We calculated the gap between filled and empty levels and maximum shift of a host atom of 8 point defects in crystals that contain selenium with PBEsol in Quantum ESPRESSO, and the table summarizes the results.

\begin{tabular}{lrrrr}
\hline
crystal & crystal structure & defect & gap between filled and empty levels (eV) & max. shift of a host atom (Å) \\
\hline
Zn2Cd2SeS3 & Pm & Se interstitial, cell of 33 atoms & 0.96 & 1.109 \\
Li2Cu2TeSe & P4mm & Te-on-Se antisite, cell of 24 atoms & 0.52 & 0.232 \\
Zn2SeS & Cm & S vacancy (site 1 of 3), cell of 35 atoms & 1.86 & 0.648 \\
ZrSeF2 & P4/mmm & Zr vacancy, cell of 31 atoms & 1.08 & 1.159 \\
PbSe & rock salt & Li interstitial, cell of 33 atoms & 0.00 & 0.300 \\
SrMgSe2 & R-3m & Mg interstitial, −1.5\% biaxial strain in the (0001) plane, cell of 29 atoms & 0.00 & 1.273 \\
InTlSe2 & I4/mcm & Tl-on-In antisite, cell of 32 atoms & 0.30 & 0.078 \\
Pb3SeS2 & P-3m1 & Se vacancy, cell of 23 atoms & 0.00 & 0.119 \\
\hline
\end{tabular}

The Mg interstitial in SrMgSe2 has the largest maximum shift of a host atom in the table (1.273 Å), and the Tl-on-In antisite in InTlSe2 the smallest (0.078 Å). For this set of crystals, the maximum shift of a host atom does not follow the gap between filled and empty levels in any obvious way.